Listed below are 11 crystals that contain nitrogen together with their elastic constant C11, elastic constant C33 and maximum zone-centre phonon frequency without LO shift, as calculated in the unnamed plane-wave code at the PBEsol level.

| crystal | structure | C11 (GPa) | C33 (GPa) | max. phonon at Γ, no LO shift (cm⁻¹) |
|---|---|---|---|---|
| VW3N4 | P-6m2 | 691.3 | 795.3 | 589.76 |
| TiNb2MoN4 | P3m1 | 560.4 | 782.4 | 613.89 |
| Ta2Nb2CN3 | P3m1 | 557.6 | 778.8 | 647.20 |
| TaN | NiAs type | 681.7 | 679.3 | 674.11 |
| Zr3RuN4 | I4/mmm | 529.5 | 627.2 | 581.15 |
| Ti4CN3 | I4/mmm | 623.8 | 594.6 | 652.65 |
| TiMoN | R3m | 403.9 | 436.7 | 601.30 |
| Sc3AlN4 | P4/mmm | 443.8 | 417.3 | 739.13 |
| HfCuN2 | P3m1 | 347.3 | 354.9 | 650.03 |
| ZrCuN2 | P3m1 | 334.6 | 343.2 | 632.91 |
| TiInN2 | P4/mmm | 413.6 | 289.1 | 524.48 |

For the elastic constant C11, the extremes are VW3N4 (691.3 GPa) and ZrCuN2 (334.6 GPa), the former being the highest and the latter the lowest. There is a tendency, rather than a strict rule, for a higher elastic constant C11 to accompany a higher elastic constant C33. One case running against this is TaN, whose elastic constant C11 (681.7 GPa) exceeds that of TiNb2MoN4 (560.4 GPa) while its elastic constant C33 (679.3 GPa) is lower than that of TiNb2MoN4 (782.4 GPa).